Table of work function and density of states near the Fermi level for films that contain iridium

This table contains work function and density of states near the Fermi level of 8 films that contain iridium, computed at the WC level with GPAW. The calculations were performed on structures relaxed in advance with PBE.

```
crystal          crystal structure                     film  work function (eV)  DOS within 0.2 eV of the Fermi level (states/eV per atom)
Co5Ir2(0001)                     –  14 Å, Ir at the surface                 5.7                                                        1.1
IrMo(100)                     Pmma                   13.4 Å                 4.9                                                        0.8
IrSn4(110)                    Ccce                    5.6 Å                 4.3                                                        0.6
NiIrSiGe(100)               Pmn2_1                    3.5 Å                 4.7                                                        0.6
Co2IrRuSi4(001)                  –   9 Å, Ru at the surface                 4.6                                                        0.5
Co2PdIrSi4(001)                  –   9 Å, Pd at the surface                 4.7                                                        0.5
Co2PtIrSi4(001)                  –   9 Å, Pt at the surface                 4.9                                                        0.4
IrWO4(010)                    Cmmm                   10.1 Å                 5.0                                                        0.4
```

No consistent tendency links the density of states near the Fermi level to the work function among the listed crystals. Averaged over the 4 crystals that contain silicon, the density of states near the Fermi level is 0.5 states/eV per atom. The remaining crystals average 0.7 states/eV per atom.